**Data brief: refractive index, static permittivity and minimum direct gap of crystals that contain nitrogen**

This brief records the refractive index, static permittivity and minimum direct gap calculated for 17 crystals that contain nitrogen. All values came from r2SCAN+D3(BJ) calculations run in the unnamed code.

| crystal | structure | long-wavelength refractive index | static relative permittivity | minimum direct gap (eV) |
|---|---|---|---|---|
| Na2C2SN2O | Pm | 1.57 | 6.62 | 4.71 |
| BN | zinc blende | 2.11 | 6.89 | 9.62 |
| CuPN2 | I-42d | 2.46 | 10.16 | 2.38 |
| Ba2SiGeN4 | I-4 | 2.38 | 18.61 | 3.02 |
| Al3Ga2InN6 | P31m | 2.23 | 9.24 | 2.68 |
| Sr2SiGeN4 | I-4 | 2.23 | 13.67 | 4.19 |
| Al2GaInN4 | P-42m | 2.27 | 9.40 | 2.42 |
| ScInN2 | Pmn2_1 | 2.52 | 11.60 | 1.97 |
| YScGaN3 | P3m1 | 2.91 | 46.68 | 2.19 |
| CuSeCN | P6_3mc | 2.15 | 5.44 | 2.18 |
| Mg2SiGeN4 | I-4 | 2.10 | 8.45 | 4.20 |
| CuCSN | P6_3mc | 2.16 | 5.34 | 2.71 |
| InAlN2 | P-4m2 | 2.37 | 9.99 | 1.58 |
| YScAlN3 | P3m1 | 2.84 | 37.25 | 1.90 |
| CuBC4N4 | P-43m | 1.77 | 3.32 | 3.61 |
| InAlN2 | P3m1 | 2.36 | 9.96 | 1.40 |
| Ge3N4 | P6_3/m | 2.18 | 9.31 | 2.75 |

The largest minimum direct gap in the table belonged to BN (9.62 eV), the smallest to InAlN2 (P3m1) (1.40 eV). Where the refractive index was higher, the minimum direct gap was usually smaller. Against this, Ba2SiGeN4 had a higher refractive index than CuSeCN (2.38 and 2.15), while its minimum direct gap was larger (3.02 eV and 2.18 eV).